Here we have 15 crystals that contain vanadium, and for each of them the shear modulus, formation energy and transverse speed of sound as calculated with PET-MAD-S 1.6. The calculations were run in UPET 0.3.1. Whether all of these crystals can be made is not something such calculations reveal. Some of them exist only on paper.

```
crystal,structure,shear modulus (GPa),formation energy (eV/atom),transverse speed of sound (km/s)
Hf2VCN2,Immm,138.73,-1.440,3.51
TaV2N3,R32,244.28,-1.382,5.05
TiVC2,P4/mmm,168.34,-0.802,5.63
TiV2C3,Immm,165.95,-0.741,5.48
Ti6VW3Si6,P312,104.30,-0.681,3.76
TiTaVWC2,Pm,106.17,-0.585,3.13
NbV8MoSi6,I-42m,112.63,-0.559,4.37
VPdPt,Pmmn,88.22,-0.445,2.54
Ta3V7C6,P-62m,125.65,-0.327,3.60
V2Al,I4/mmm,69.08,-0.202,3.69
VMoSi2,Pmmm,78.33,-0.157,3.53
V6BiSb3,R3m,38.70,-0.115,2.19
V5Sn,Cmmm,66.20,-0.057,3.05
TiV,Pmmn,43.04,0.139,2.82
VGe2B,P3m1,31.56,0.403,2.36
```

No crystal in the table exceeds VGe2B in formation energy, which reaches 0.403 eV/atom there, and none falls below Hf2VCN2, at -1.440 eV/atom. As a rule, though not a strict one, the crystals with a higher formation energy are those with a lower shear modulus. Ta3V7C6 does not fit this tendency: its formation energy is higher than that of Ti6VW3Si6 (-0.327 eV/atom against -0.681 eV/atom), yet its shear modulus is higher (125.65 GPa against 104.30 GPa). Among the crystals, 5 contain carbon. Their mean formation energy is -0.779 eV/atom, whereas that of the others is -0.306 eV/atom.